For 14 crystals of space group P4/mmm, the density, formation energy and mean nearest-neighbour distance were calculated with PET-OMat-S in UPET. The values are given below. The mean atomic mass is not a calculated result. It follows from the formula.

\begin{tabular}{lrrrr}
\hline
crystal & mean atomic mass (u) & density (g/cm³) & formation energy (eV/atom) & mean nearest-neighbour distance (Å) \\
\hline
HfTaCN & 96.36 & 13.97 & -1.185 & 2.2435 \\
AlIrMo2 & 102.78 & 11.28 & -0.215 & 2.7622 \\
AuSn & 157.84 & 11.66 & -0.078 & 3.0793 \\
MnAl2Ni & 41.90 & 5.53 & -0.479 & 2.5246 \\
NbMo3 & 95.19 & 9.67 & -0.067 & 2.7692 \\
NbRu3Si2 & 75.38 & 9.12 & -0.514 & 2.5585 \\
Na4Ca2CS2 & 27.58 & 1.98 & -0.256 & 2.6093 \\
Lu2Ga8Pd & 92.19 & 8.20 & -0.482 & 2.7855 \\
Al3Ag & 47.20 & 4.69 & -0.021 & 2.8441 \\
ZrCrRu2 & 86.34 & 9.27 & -0.128 & 2.6830 \\
MnFe2Co & 56.39 & 8.29 & 0.037 & 2.4479 \\
MnFe2CoPt2 & 102.62 & 12.65 & -0.191 & 2.5796 \\
Nb2MoN3 & 53.96 & 8.26 & -0.651 & 2.1631 \\
NiRu7 & 95.77 & 11.48 & 0.469 & 2.6039 \\
\hline
\end{tabular}

The highest density in the table is found for HfTaCN (13.97 g/cm³), the lowest for Na4Ca2CS2 (1.98 g/cm³). Crystals with a higher mean atomic mass mostly have a higher density as well.

An exception is AlIrMo2: its mean atomic mass is higher than that of HfTaCN (102.78 u against 96.36 u), yet its density is lower (11.28 g/cm³ against 13.97 g/cm³). AlIrMo2 has the heavier atoms but is the less dense of the two, because its atoms take up more room: a volume per atom of 15.13 Å³ against 11.45 Å³ for HfTaCN. Density is the mean atomic mass divided by the volume per atom, so this accounts for the difference. Whether each of these crystals can actually be made is not established by such calculations, and some are known only on paper.